We calculated the net spin moment per atom outside the frozen 4f shells, formation energy and volume per atom of 10 crystals of four elements with PBE+U, using VASP, and collect the results in the table below. The mean atomic mass is included for reference and is fixed by the formula, independent of the calculations.

| crystal | structure | mean atomic mass (u) | net moment per atom, without frozen 4f (μB) | formation energy (eV/atom) | volume per atom (Å³) |
|---|---|---|---|---|---|
| Li2SmEuSi3 | Cmcm | 57.21 | 0.00 | -0.505 | 20.2 |
| Sm2Eu3Ge8Sn2 | P-3m1 | 105.00 | 0.47 | -0.508 | 25.9 |
| EuErPd8B2 | P6/mmm | 99.35 | 0.59 | -0.554 | 16.4 |
| NdGd2Ga10Rh | Pmmm | 89.92 | 0.00 | -0.560 | 20.3 |
| EuDyCuS3 | Pnma | 79.03 | 1.17 | -1.937 | 21.9 |
| Ca3TbMn4O12 | Pm | 34.55 | 0.65 | -2.662 | 11.0 |
| CaNdCoO4 | Cmcm | 43.89 | 0.00 | -2.757 | 12.0 |
| SrSm2MnO5 | P4/mbm | 58.14 | 0.33 | -3.137 | 14.1 |
| EuTb2Cr2O7 | C2/m | 57.15 | 0.00 | -3.182 | 12.5 |
| Eu2HoTaO6 | P2_1/c | 74.58 | 1.40 | -3.596 | 14.3 |

The mean atomic mass and the volume per atom are positively correlated: where the mean atomic mass is higher, the volume per atom is usually larger too. This trend is not without exceptions. EuErPd8B2 has a higher mean atomic mass than EuDyCuS3 (99.35 u against 79.03 u), yet its volume per atom is smaller (16.4 Å³ against 21.9 Å³).

These results do not indicate whether each crystal can be prepared, and some of the structures exist only on paper.